For 9 crystals of space group C2/m I calculated Young's modulus and electronic permittivity with PBE. The runs were done in the unnamed code, and the results are in the table.

| crystal | Young's modulus (GPa) | electronic relative permittivity |
|---|---|---|
| Sc3In2N5 | 279.88 | 9.68 |
| Y2Sc3GaN6 | 246.48 | 10.32 |
| Sc3Al2N5 | 364.72 | 8.61 |
| Sc4In3N7 | 278.99 | 9.62 |
| Sr2SiN2Cl2 | 41.13 | 3.54 |
| Ba2SiN2Cl2 | 33.52 | 3.50 |
| Sc4GaN5 | 315.86 | 10.31 |
| Y2Sc3InN6 | 282.52 | 9.77 |
| ScAl3Ga2N6 | 377.35 | 7.07 |

The Young's modulus of ScAl3Ga2N6 is the highest in the set (377.35 GPa), and that of Ba2SiN2Cl2 is the lowest (33.52 GPa). Sorted by electronic permittivity, the Young's modulus values are scattered without a clear pattern.

These results don't establish that all the crystals can be made. A few exist only on paper.